For 7 crystals that contain tungsten, the density, bulk modulus, Young's modulus and mean nearest-neighbour distance were calculated with EAM in LAMMPS 22 Jul 2025 and are given in the table.

| crystal | structure | density (g/cm³) | bulk modulus (GPa) | Young's modulus (GPa) | mean nearest-neighbour distance (Å) |
|---|---|---|---|---|---|
| WMo3 | P-1 | 12.430 | 292 | 344.2 | 2.7268 |
| Ag5W3 | Im-3m | 13.562 | 217 | 192.3 | 2.7887 |
| Ta6W | Fmmm | 17.075 | 206 | 203.1 | 2.8147 |
| TaW14Mo | I-42m | 17.707 | 264 | 335.5 | 2.6252 |
| TaW3 | Cmmm | 18.662 | 277 | 333.2 | 2.7425 |
| TaW7 | P2/m | 18.968 | 294 | 372.9 | 2.7375 |
| ReW3 | Immm | 20.227 | 366 | 444.9 | 2.6945 |

The largest mean nearest-neighbour distance in the table belongs to Ta6W, at 2.8147 Å, and the smallest to TaW14Mo, at 2.6252 Å. The mean nearest-neighbour distance tends to fall as the Young's modulus rises across the table. The tendency does not hold for TaW7 and TaW14Mo. Although TaW7 has a higher Young's modulus, 372.9 GPa against 335.5 GPa, its mean nearest-neighbour distance of 2.7375 Å is larger than the 2.6252 Å of TaW14Mo.